This step of the workflow collects the effective hole mass and band gap of 8 crystals of space group P4/mmm, each calculated with AM05 using SIESTA 5.4.2. The crystal structures used here were relaxed beforehand with PBEsol.

```
crystal	hole mass (mₑ)	band gap (eV)
HfTiPb2O6	0.4	1.649
ZrTiPb2O6	0.4	1.656
TiSnPb2O6	0.5	1.827
NaAgBr2	0.6	1.049
Sr2NbGaO6	1.3	0.711
Sr3Zr2SnO9	1.4	2.802
Sr2ScNbO6	1.5	0.744
BaSrHfTiO6	1.5	1.752
```

In this table, the band gap and the effective hole mass show no clear relation to each other. The band gap ranges from 0.711 eV for Sr2NbGaO6 to 2.802 eV for Sr3Zr2SnO9. As is usual for AM05, the calculated band gaps are expected to be smaller than measured ones.